# Ionisation energy and electron affinity of single layers

Below are the ionisation energy and electron affinity of 16 single layers. They were calculated with HSE06@PBE. The program was GPAW 26.7.0. The structures used here were not relaxed with the same method. Their relaxation had been done with rev-vdW-DF2.

```
crystal      ionisation energy (eV)  electron affinity (eV)
PbBr2                         7.615                    3.95
MoS2                          6.124                    3.71
MgSnO2                        5.765                    2.97
TlI                           5.688                    2.28
Sb2Se3                        5.536                    4.16
MoSe2                         5.458                    3.35
CdPTe3                        5.424                    4.01
GeBi2Te4                      5.397                    3.99
GePbO2                        5.331                    2.06
InI                           5.259                    2.39
MoTeSe                        5.098                    3.50
GeSnSe2                       4.995                    3.76
MoTe2                         4.957                    3.32
Ge6Sn2Se5S3                   4.920                    3.40
WMoTe4                        4.859                    3.29
GeSe                          4.730                    3.14
```

The highest ionisation energy belongs to PbBr2. The lowest ionisation energy belongs to GeSe. Knowing the ionisation energy of a crystal here says little about its electron affinity. CdPTe3 has an ionisation energy of 5.424 eV, close to the 5.331 eV of GePbO2. Its electron affinity of 4.01 eV is clearly apart from the 2.06 eV of GePbO2.